The table lists mean nearest-neighbour distance and work function for 12 films that contain aluminium, calculated with r2SCAN in the unnamed plane-wave code.

| crystal | crystal structure | film | mean nearest-neighbour distance (Å) | work function (eV) |
|---|---|---|---|---|
| AlAg8(100) | I4/mmm | 8.5 Å | 2.8033 | 4.22 |
| Ti3Al2Mo5(010) | – | 12 Å, Al at the surface | 2.6498 | 4.51 |
| TaAlGe(0001) | – | 9 Å, Al at the surface | 2.6357 | 4.20 |
| Al2Au(111) | antifluorite | 10.4 Å | 2.5659 | 4.21 |
| AlCu3Pt4(100) | I4/mmm | 3.9 Å | 2.5386 | 5.22 |
| MgAl2Cu(001) | Cmcm | 10.6 Å | 2.5166 | 4.24 |
| Al3Cu2(010) | – | 9 Å, Al at the surface | 2.5149 | 4.22 |
| AlCu8(110) | I4/mmm | 10.8 Å | 2.5072 | 4.45 |
| Al3Ga3Cu3Ir(11-20) | – | 8 Å, Ga at the surface | 2.4516 | 4.75 |
| Al5NiCu4(010) | Cm | 4.1 Å | 2.4460 | 4.61 |
| CrAl(101) | P4/nmm | 10.6 Å | 2.4220 | 3.84 |
| Ti2AlO5(001) | Cmcm | 4.8 Å | 1.8107 | 3.38 |

AlAg8(100) has the largest mean nearest-neighbour distance, at 2.8033 Å. Ti2AlO5(001) has the smallest, at 1.8107 Å. Within this set, work function does not follow mean nearest-neighbour distance in any clear way. Al2Au(111) and AlCu3Pt4(100) have nearly the same mean nearest-neighbour distance (2.5659 Å and 2.5386 Å) but clearly different work functions (4.21 eV and 5.22 eV).